The following table collects the calculated band gap, surface energy and work function of 9 films that contain calcium. The calculations were carried out in the unnamed code at the r2SCAN level.

| crystal | crystal structure | film | band gap (eV) | surface energy (J/m²) | work function (eV) |
|---|---|---|---|---|---|
| CaCo2Si2(100) | I4/mmm | 7.7 Å | 0.00 | 2.0 | 4.103 |
| Ca2CuO3(100) | Immm | 9.7 Å | 0.00 | 1.6 | 3.101 |
| CaGaPt(010) | Pnma | 8.8 Å | 0.00 | 1.1 | 3.564 |
| CaSiGe(11-20) | R3m | 7.8 Å | 0.00 | 1.0 | 3.191 |
| CaNiGe(100) | P4/nmm | 10.3 Å | 0.00 | 1.0 | 3.258 |
| CaVO3(100) | Pnma | 10.6 Å | 0.00 | 0.9 | 4.073 |
| Ca2InN(001) | Cmcm | 12.5 Å | 0.00 | 0.7 | 3.266 |
| CaSb2(010) | P2_1/m | 10.7 Å | 0.00 | 0.7 | 4.194 |
| BaCa5(010) | C2/m | 12.0 Å | 0.00 | 0.6 | 2.875 |

With respect to the surface energy, the extremes are CaCo2Si2(100) at 2.0 J/m² and BaCa5(010) at 0.6 J/m². No systematic dependence of the work function on the surface energy can be discerned among the crystals listed.